## Calculated band gap, ionisation energy and electron affinity of films that contain silicon

The following table covers 6 films that contain silicon. The band gap, ionisation energy and electron affinity given there were calculated in VASP 6.6.1 with PBE+D3(BJ). For the structures themselves, I relied on an earlier relaxation with LDA.

\begin{tabular}{lrrrrr}
\hline
crystal & crystal structure & film & band gap (eV) & ionisation energy (eV) & electron affinity (eV) \\
\hline
SiGeSn2(11-20) & R3m & 8.4 Å, H-capped & 0.80 & 4.5 & 3.677 \\
SiGe3(10-10) & P6\_3mc & 3.4 Å, H-capped & 1.76 & 4.8 & 3.080 \\
SiGe2C(11-20) & R3m & 3.5 Å & 0.71 & 4.8 & 4.131 \\
SiC(110) & zinc blende & 9.2 Å, H-capped & 2.01 & 5.1 & 3.098 \\
MgSiO3(10-11) & R-3 & 15.6 Å & 3.45 & 5.5 & 2.045 \\
Si2GeN4(010) & P2\_1/m & 7.4 Å & 1.08 & 5.8 & 4.669 \\
\hline
\end{tabular}

The electron affinity and the band gap tend to move in opposite directions: crystals with a larger electron affinity mostly show a smaller band gap. For SiC(110) and SiGe3(10-10) the tendency is reversed. The electron affinity is 3.098 eV for SiC(110) and 3.080 eV for SiGe3(10-10), while the band gap is 2.01 eV and 1.76 eV, so that the band gap of SiC(110) is larger despite its larger electron affinity. The band gap is largest for MgSiO3(10-11) and smallest for SiGe2C(11-20), at 3.45 eV and 0.71 eV.